We calculated formation energy and lattice parameter a for 10 crystals of the WC type that contain nitrogen with r2SCAN, using VASP, and put the results in the table below.

```
crystal  formation energy (eV/atom)   a (Å)
InN                            0.45  3.2219
GaN                            0.33  2.9408
MoN                           -0.44  2.8641
VN                            -1.39  2.7339
HfN                           -1.58  3.0766
TaN                           -1.35  2.9405
WN                            -0.16  2.8522
AlN                           -0.81  2.8119
TiN                           -1.64  2.8917
CrN                           -0.47  2.6710
```

Sorting by formation energy doesn't put lattice parameter a in any recognisable order here. The range of formation energy runs from -1.64 eV/atom for TiN up to 0.45 eV/atom for InN. Formation energy increases step by step as one element moves down its group: CrN -0.47 eV/atom, MoN -0.44 eV/atom, WN -0.16 eV/atom.